Calculated densities of states near the Fermi level of crystals of space group Pmm2

Calculated densities of states near the Fermi level are given for 17 crystals of space group Pmm2, using r2SCAN as implemented in the unnamed code. The structures used here come from relaxations with PBE. Mean atomic masses follow directly from the chemical formulae and were not computed.

| crystal | DOS within 0.2 eV of the Fermi level (states/eV per atom) | mean atomic mass (u) |
|---|---|---|
| AlAg6Bi | 0.27 | 110 |
| NiCu5Sn2 | 0.33 | 77 |
| Zr3HfSi4 | 0.37 | 71 |
| MnFe2Pt | 0.63 | 90 |
| TaNbCN | 0.51 | 75 |
| YGaIn2P4 | 0.42 | 64 |
| HfTaCN | 0.58 | 96 |
| Zr2Pb2Br3N3 | 0.37 | 88 |
| LiZrNbCu | 0.72 | 64 |
| CoNiSi2 | 0.24 | 43 |
| Ni3Ru3P4 | 0.37 | 60 |
| InAg6Bi | 0.30 | 121 |
| Li3Al2Pd3 | 0.38 | 49 |
| TaWCN | 0.11 | 98 |
| YGaIn2As4 | 0.47 | 86 |
| ScHf2V | 0.83 | 113 |
| Fe3Co5 | 0.61 | 58 |

The highest density of states near the Fermi level in the table belongs to ScHf2V (0.83 states/eV per atom), the lowest to TaWCN (0.11 states/eV per atom). Within this table, mean atomic mass gives little indication of density of states near the Fermi level. Among the 3 crystals that contain hafnium, the mean density of states near the Fermi level is 0.59 states/eV per atom. For all others it is 0.41 states/eV per atom.